The table lists the maximum zone-centre phonon frequency without LO shift and elastic constant C33 of 17 crystals of four elements, all calculated with r2SCAN in the unnamed plane-wave code. It remains open from these calculations whether all of the crystals can be made, since some exist only on paper.

```
crystal,structure,"max. phonon at Γ, no LO shift (cm⁻¹)",C33 (GPa)
K3Ta2NbO9,P4/mmm,835.58,448.74
ScAl2InN4,P4/mmm,773.84,370.18
ScZnAlO4,R3m,711.03,315.15
HfNb3C2N2,P-6m2,706.48,634.02
HfAl2W3C2,P3m1,677.69,340.99
Nb4Al2CN,P-3m1,651.52,336.44
Nb3Al2WC2,P3m1,647.28,318.13
Hf3Al2WC2,P3m1,628.43,298.88
Be3CdSeS3,R3m,623.15,192.87
Zr3HfAl2C2,P3m1,577.21,248.73
HfTiPC,P4/mmm,518.31,462.30
CuSnPF,P4/mmm,381.92,313.18
KNaAl2Te4,I422,343.12,71.33
GaInAg2S4,I-4,342.65,74.21
Zn2CdHgS4,P3m1,335.81,128.04
V2MnCoBi2,R3m,300.44,199.00
GaIn5SbAs5,P3m1,241.05,116.13
```

As the elastic constant C33 grows, the maximum zone-centre phonon frequency without LO shift tends to grow with it, though not in every case. HfTiPC and ScZnAlO4 go against this tendency. HfTiPC has the higher elastic constant C33 (462.30 GPa against 315.15 GPa), yet its maximum zone-centre phonon frequency without LO shift, 518.31 cm⁻¹, is lower than that of ScZnAlO4, 711.03 cm⁻¹. Another exception appears for CuSnPF and Be3CdSeS3. The elastic constant C33 of CuSnPF is higher (313.18 GPa against 192.87 GPa), while its maximum zone-centre phonon frequency without LO shift of 381.92 cm⁻¹ is lower than the 623.15 cm⁻¹ of Be3CdSeS3. Of all entries, K3Ta2NbO9 has the highest maximum zone-centre phonon frequency without LO shift, 835.58 cm⁻¹, and GaIn5SbAs5 the lowest, 241.05 cm⁻¹. Nb3Al2WC2 and CuSnPF nearly match in elastic constant C33 (318.13 GPa and 313.18 GPa). In maximum zone-centre phonon frequency without LO shift they are clearly apart, with 647.28 cm⁻¹ for Nb3Al2WC2 and 381.92 cm⁻¹ for CuSnPF. Crystals that contain niobium (4 in the table) reach a mean maximum zone-centre phonon frequency without LO shift of 710.22 cm⁻¹, compared with 496.51 cm⁻¹ for the rest.